The table below lists the elastic constant C33, effective electron mass, transverse speed of sound and density of 13 crystals that contain oxygen, all calculated with WC in SIESTA.

| crystal | structure | C33 (GPa) | electron mass (mₑ) | transverse speed of sound (km/s) | density (g/cm³) |
|---|---|---|---|---|---|
| GeO2 | P3_121 | 114.09 | 0.402 | 2.138 | 4.35 |
| MgCdO2 | P-4m2 | 124.11 | 0.201 | 2.299 | 4.95 |
| MgZnCd2O4 | P-4m2 | 131.75 | 0.117 | 1.976 | 5.61 |
| BaLi2O2 | I4_1/amd | 136.67 | 0.410 | 2.799 | 3.86 |
| Sn2SeO3 | R-3m | 151.28 | 0.249 | 2.685 | 5.82 |
| BaAu2O2 | I4_1/amd | 187.58 | 0.321 | 1.334 | 10.03 |
| TiZn2PbO6 | R3 | 229.87 | 0.363 | 2.983 | 7.10 |
| HfGeO4 | I-4m2 | 234.47 | 0.515 | 2.777 | 6.97 |
| Ba2ZrPbO6 | P4/mmm | 278.30 | 0.277 | 3.386 | 7.25 |
| Sr2ZrPbO6 | P4/mmm | 286.63 | 0.293 | 3.472 | 6.41 |
| ScAlO3 | R-3 | 320.70 | 2.696 | 5.032 | 3.96 |
| ZrO2 | P4_2/nmc | 337.51 | 0.760 | 3.737 | 6.12 |
| ScInCu2O4 | P-3m1 | 357.23 | 0.470 | 2.517 | 5.51 |

At the upper end of the elastic constant C33 range is ScInCu2O4, with 357.23 GPa. At the lower end is GeO2, with 114.09 GPa. Looking at elastic constant C33 and transverse speed of sound side by side, most crystals with a higher elastic constant C33 also show a higher transverse speed of sound. One exception is ScInCu2O4. Its elastic constant C33 is higher than that of TiZn2PbO6 (357.23 GPa against 229.87 GPa), yet its transverse speed of sound is lower (2.517 km/s against 2.983 km/s). Of the crystals in the table, 3 contain zirconium. Their mean elastic constant C33 is 300.81 GPa, while the rest average 198.78 GPa.